### Calculated formation energy and density of states near the Fermi level of crystals of space group R-3m

The following table reports calculated formation energy and density of states near the Fermi level for 10 crystals of space group R-3m. The calculations were made with PBEsol, and VASP 6.6.1 was used throughout.

```
crystal     formation energy (eV/atom)  DOS within 0.2 eV of the Fermi level (states/eV per atom)
Hg2TeS                           -0.03                                                      0.536
Al2Ni2Ag                         -0.14                                                      0.512
Zr2V3Ni                          -0.14                                                      1.156
TaMoC2                           -0.29                                                      0.436
Mo2N                             -0.40                                                      0.563
TiMoC2                           -0.53                                                      0.326
ScZrC2                           -0.60                                                      0.466
Al4CoNiRu2                       -0.68                                                      0.209
Zr4MoN5                          -1.63                                                      0.436
HfTi2Nb2N5                       -1.66                                                      0.353
```

As a rule, the density of states near the Fermi level and the formation energy rise together in this table, although individual crystals may depart from this. Compare Zr4MoN5 and TiMoC2: the density of states near the Fermi level is higher for Zr4MoN5 (0.436 states/eV per atom against 0.326 states/eV per atom), whereas the formation energy of Zr4MoN5 is lower (-1.63 eV/atom against -0.53 eV/atom). This does not follow the tendency. Mo2N and Al2Ni2Ag also run counter to the general trend: with 0.563 states/eV per atom against 0.512 states/eV per atom, Mo2N has the higher density of states near the Fermi level, while its formation energy (-0.40 eV/atom) is lower than that of Al2Ni2Ag (-0.14 eV/atom). The mean formation energy is -1.23 eV/atom for the 3 crystals that contain nitrogen, as against -0.34 eV/atom for the rest of the table. Of the crystals in the table, Hg2TeS has the highest formation energy, at -0.03 eV/atom, and HfTi2Nb2N5 the lowest, at -1.66 eV/atom.